Each row is one of 7 crystals of space group R-3m, and the columns give the net spin moment per atom and volume per atom. The numbers are calculated, using r2SCAN+rVV10 as implemented in the unnamed plane-wave code.

```
crystal,net moment per atom (μB),volume per atom (Å³)
MnO,0.00,10.63
MnBr2,0.00,26.54
NiCl2,0.67,19.67
NiBr2,0.67,23.40
HfCo3,0.72,12.68
MnS2,1.00,20.09
HfFe3,1.58,13.87
```

A quick split helps here: the 3 crystals that contain manganese come to 0.33 μB in mean net spin moment per atom, the others to 0.91 μB. The volume per atom and the net spin moment per atom seem unrelated for these crystals, at least in any way the table makes clear.